### Crystals of space group Cm and their effective hole mass, band gap and formation energy

Below are effective hole mass, band gap and formation energy of 10 crystals of space group Cm, calculated with PBEsol using VASP. The mean atomic mass is not a calculated result. It follows from the formula.

```
crystal,hole mass (mₑ),mean atomic mass (u),band gap (eV),formation energy (eV/atom)
ZrSi2GeO8,2.615,29.0,3.7,-2.53
Al4Ga3InN8,0.771,34.0,2.1,-0.96
CuAg2Se2C3SN3,0.577,45.6,1.8,0.31
Zn5Cd3S8,0.395,57.5,1.5,-0.72
Al5GaSbAs3P2,0.275,51.1,0.8,-0.36
AlGa2BP4,0.255,37.6,0.8,-0.31
Al2GaAs2P,0.223,50.8,1.3,-0.43
Si13Ge,0.209,31.3,0.4,0.00
Cd6TeSe4S,0.166,95.8,0.3,-0.53
MnZnCd2Te4,0.155,106.9,0.6,-0.26
```

ZrSi2GeO8 and Cd6TeSe4S mark the two ends of the range in band gap, with 3.7 eV and 0.3 eV. As a rule, the entries with a larger effective hole mass are also those with a larger band gap. Al5GaSbAs3P2 and Al2GaAs2P go against this: Al5GaSbAs3P2 has the larger effective hole mass of the two (0.275 mₑ against 0.223 mₑ), yet its band gap is smaller, 0.8 eV against 1.3 eV.